Overview of Fermi velocity and density of states near the Fermi level in crystals of space group P-6m2

This table collects 9 crystals of space group P-6m2. Their Fermi velocity and density of states near the Fermi level were calculated with VASP at the r2SCAN+rVV10 level. We started from structures that had been relaxed with PBE. No calculation was needed for the mean atomic mass, because it is set by the formula of each crystal.

```
crystal  mean Fermi velocity (×10⁵ m/s)  mean atomic mass (u)  DOS within 0.2 eV of the Fermi level (states/eV per atom)
TiMoN2                            2.184                 42.96                                                      0.283
HfNbN2                            4.608                 74.85                                                      0.338
ZrNbN2                            4.225                 53.04                                                      0.385
Cr2SbP                            4.835                 64.18                                                      0.395
TiTaSi2                           7.041                 71.25                                                      0.407
Pd2BiSb                           8.159                135.90                                                      0.466
NbMoN2                            3.777                 54.22                                                      0.477
Cr2AsP                            4.497                 52.47                                                      0.531
Fe2AsP                            2.999                 54.40                                                      0.920
```

For these crystals, mean atomic mass and density of states near the Fermi level vary largely independently of each other. NbMoN2 and Fe2AsP have nearly the same mean atomic mass (54.22 u and 54.40 u), but their densities of states near the Fermi level clearly differ: 0.477 states/eV per atom against 0.920 states/eV per atom.